Listed below are 16 crystals of space group Cm together with their minimum direct gap and effective hole mass, as calculated with PBE+D3(BJ) in VASP. Unlike the other columns, the mean atomic mass is not calculated but read off from the formula.

| crystal | minimum direct gap (eV) | mean atomic mass (u) | hole mass (mₑ) |
|---|---|---|---|
| Hf4Se5S3 | 0.39 | 100 | 0.31 |
| In6TeSe2S3 | 0.39 | 89 | 0.15 |
| ZrHfSe2S2 | 0.45 | 82 | 0.30 |
| Ga4As3P | 0.72 | 67 | 0.11 |
| ZrHf2SeS5 | 0.90 | 76 | 0.64 |
| AlCuI3Br | 0.91 | 92 | 0.88 |
| Hf2Sn2Se5S3 | 0.97 | 90 | 0.45 |
| Al6Te2Se3S | 1.18 | 57 | 0.43 |
| W2Mo2Te3S5 | 1.24 | 92 | 1.21 |
| Ga6SeS5 | 1.29 | 55 | 0.35 |
| WMoO4 | 1.37 | 57 | 0.48 |
| Ga5InS6 | 1.41 | 55 | 0.38 |
| Sb2AsPS6 | 1.47 | 54 | 0.78 |
| Ta2BiPS4O4 | 2.29 | 66 | 1.36 |
| ZrHf3N4Cl4 | 2.41 | 69 | 0.98 |
| ZnCdBr2Cl2 | 3.27 | 68 | 1.13 |

Of the crystals in the table, Ta2BiPS4O4 has the largest effective hole mass, at 1.36 mₑ, and Ga4As3P the smallest, at 0.11 mₑ. On the whole, the effective hole mass is larger in crystals whose minimum direct gap is larger, although not in every case. Compare Ga5InS6 with AlCuI3Br. Although Ga5InS6 has the larger minimum direct gap (1.41 eV versus 0.91 eV), its effective hole mass of 0.38 mₑ is smaller than that of AlCuI3Br, which is 0.88 mₑ. Averaged over the 7 crystals that contain selenium, the effective hole mass is 0.38 mₑ, compared with 0.81 mₑ for the remaining ones.